The table below listed the elastic constant C33, maximum zone-centre phonon frequency without LO shift and elastic constant C44 of 18 crystals that contain indium, all calculated with LDA in CP2K 2026.2.

```
crystal     structure  C33 (GPa)  max. phonon at Γ, no LO shift (cm⁻¹)  C44 (GPa)
In2SeS          P-3m1      40.31                                 282.6       9.56
InSe            P-6m2      33.56                                 231.1      10.17
Ga3InS4          P3m1      42.81                                 356.3      10.67
GaInTeSe         P3m1      31.94                                 259.0      10.74
In4TeSeS2        P3m1      36.08                                 265.5      11.58
In3Br2Cl        P-6m2      51.18                                 154.2      13.86
GaInS3            R32     137.55                                 360.1      22.08
GaIn2SbP2        P3m1     125.83                                 351.8      29.31
GaIn2Sb3        I-4m2      72.39                                 206.4      31.87
AlGaIn2Sb4      P-4m2      75.88                                 320.1      34.17
InCuSe2         I-42d      87.96                                 220.4      34.57
Al2InAsP2        P3m1     152.78                                 424.6      34.79
In2SbP           R-3m     104.43                                 188.2      39.10
InBAsN           P3m1     337.94                                 927.5      44.10
ScZnInO4          R3m     243.39                                 642.9      53.67
AlGaInN3         P3m1     380.96                                 771.8      71.23
Sc2InN3         P-3m1     402.67                                 630.4     107.37
YInN2          P4/mmm     324.71                                 472.0     108.98
```

The highest elastic constant C33 in the table belonged to Sc2InN3, at 402.67 GPa, while GaInTeSe had the lowest elastic constant C33, at 31.94 GPa. When the crystals were compared by elastic constant C44 and by elastic constant C33, a higher elastic constant C44 was mostly matched by a higher elastic constant C33. Comparing GaInTeSe with In2SeS gave a counterexample. The elastic constant C44 of GaInTeSe, 10.74 GPa, was higher than that of In2SeS, 9.56 GPa, whereas its elastic constant C33, 31.94 GPa, was lower than the 40.31 GPa found for In2SeS. The 4 crystals that contain nitrogen had a mean elastic constant C33 of 361.57 GPa, against 88.29 GPa for the rest.